### Results for point defects in crystals that contain titanium: gap between filled and empty levels, change in volume per atom, distance to the site's neighbours and maximum atomic spin moment

The table lists gap between filled and empty levels, change in volume per atom, distance to the site's neighbours and maximum atomic spin moment for 9 point defects in crystals that contain titanium, calculated with PBEsol in VASP 6.6.1.

\begin{tabular}{lrrrrrr}
\hline
crystal & crystal structure & defect & gap between filled and empty levels (eV) & change in volume (\%) & mean distance to neighbours (Å) & max. spin moment of an atom (μB) \\
\hline
LuScTi2O7 & C2 & 25\% V & 0.11 & -0.7 & 1.8070 & 0.8 \\
BaSrTi2O6 & Pm & 12.5\% V & 0.00 & -0.9 & 1.9347 & 0.7 \\
SrTiO3 & P4/mmm & N-doped, +1\% biaxial strain in the (001) plane, cell of 30 atoms & 0.19 & 0.6 & 1.9451 & 0.4 \\
HfTiO4 & P2\_12\_12 & Ta-doped, cell of 24 atoms & 0.00 & 0.0 & 1.9906 & 0.3 \\
Ba2SrTi3O9 & Amm2 & 11.1\% N & 0.03 & 2.1 & 1.9953 & 0.5 \\
TiSiO4 & P321 & Ag-doped, cell of 36 atoms & 0.48 & 2.7 & 2.0164 & 0.8 \\
CaTiSiO5 & C2/c & Sc-doped, cell of 32 atoms & 0.00 & -1.4 & 2.2792 & 0.2 \\
Ti3SiO8 & P-4m2 & As-doped, cell of 24 atoms & 0.32 & 4.0 & 2.3882 & 0.3 \\
PbTiO3 & P4mm & 16.7\% In & 0.11 & 1.0 & 2.5638 & 0.4 \\
\hline
\end{tabular}

Gap between filled and empty levels and change in volume per atom tend to move together here. Crystals with a larger gap between filled and empty levels mostly show a larger change in volume per atom. N-doped SrTiO3 and Ba2SrTi3O9 with 11.1% N do not follow this tendency. N-doped SrTiO3 has the larger gap between filled and empty levels (0.19 eV against 0.03 eV), but its change in volume per atom is smaller (0.6 % against 2.1 %).